The following table contains calculated values: the mean nearest-neighbour distance, formation energy and density of 9 crystals of space group Cmcm that contain aluminium, obtained with LDA in CP2K.

\begin{tabular}{lrrr}
\hline
crystal & mean nearest-neighbour distance (Å) & formation energy (eV/atom) & density (g/cm³) \\
\hline
AlMoB & 2.13 & -0.51 & 6.63 \\
AlSb & 2.76 & -0.02 & 5.41 \\
ZrAl & 2.72 & -0.49 & 5.26 \\
AlGa & 2.66 & 0.12 & 4.57 \\
ZrAl2O5 & 1.87 & -3.44 & 4.32 \\
YAlSi & 2.70 & -0.70 & 4.28 \\
Al2O3 & 1.85 & -3.13 & 4.27 \\
TiAl2O5 & 1.84 & -3.37 & 3.82 \\
AlB2P3 & 1.90 & 0.13 & 2.28 \\
\hline
\end{tabular}

In general, a larger mean nearest-neighbour distance goes together with a higher density. Not every pair follows this pattern. For ZrAl the mean nearest-neighbour distance is 2.72 Å and for AlMoB it is 2.13 Å, so ZrAl has the larger mean nearest-neighbour distance, yet the density of ZrAl, 5.26 g/cm³, is lower than the 6.63 g/cm³ of AlMoB. The density is highest for AlMoB, at 6.63 g/cm³, and lowest for AlB2P3, at 2.28 g/cm³.